# Films that contain tellurium compared by band gap, ionisation energy and electron affinity

The table lists the band gap, ionisation energy and electron affinity of 8 films that contain tellurium, calculated with PBE+D3 in CP2K 2026.2. Structure relaxation was done separately, with PBEsol.

\begin{tabular}{lrrrrr}
\hline
crystal & crystal structure & film & band gap (eV) & ionisation energy (eV) & electron affinity (eV) \\
\hline
Hg6Te5Se(010) & Cm & 13.7 Å & 0.272 & 4.8 & 4.486 \\
CdHgTeSe(11-20) & R3m & 8.9 Å & 1.034 & 5.2 & 4.138 \\
ZnHg2Te2S(010) & Imm2 & 8.8 Å & 0.551 & 4.6 & 4.073 \\
Zn2Cd2TeSe3(010) & Cm & 10.5 Å & 1.480 & 5.5 & 3.973 \\
Cd2TeSe(11-20) & R3m & 6.7 Å & 1.518 & 5.4 & 3.869 \\
HgTe(100) & zinc blende & 6.9 Å & 1.084 & 4.8 & 3.751 \\
Zn3Cd2Te2S3(11-20) & R3m & 6.1 Å & 1.910 & 5.6 & 3.658 \\
Mg2Zn2TeSe3(11-20) & – & 8 Å, Te at the surface & 2.207 & 5.8 & 3.599 \\
\hline
\end{tabular}

The ionisation energy ranges from 4.6 eV for ZnHg2Te2S(010) to 5.8 eV for Mg2Zn2TeSe3(11-20). Where the ionisation energy is higher, the band gap is mostly larger as well.

Hg6Te5Se(010) runs against this: its ionisation energy is higher than that of ZnHg2Te2S(010) (4.8 eV against 4.6 eV), but its band gap is smaller (0.272 eV against 0.551 eV). Mean ionisation energy: 4.8 eV for the 4 crystals that contain mercury, 5.6 eV for the rest.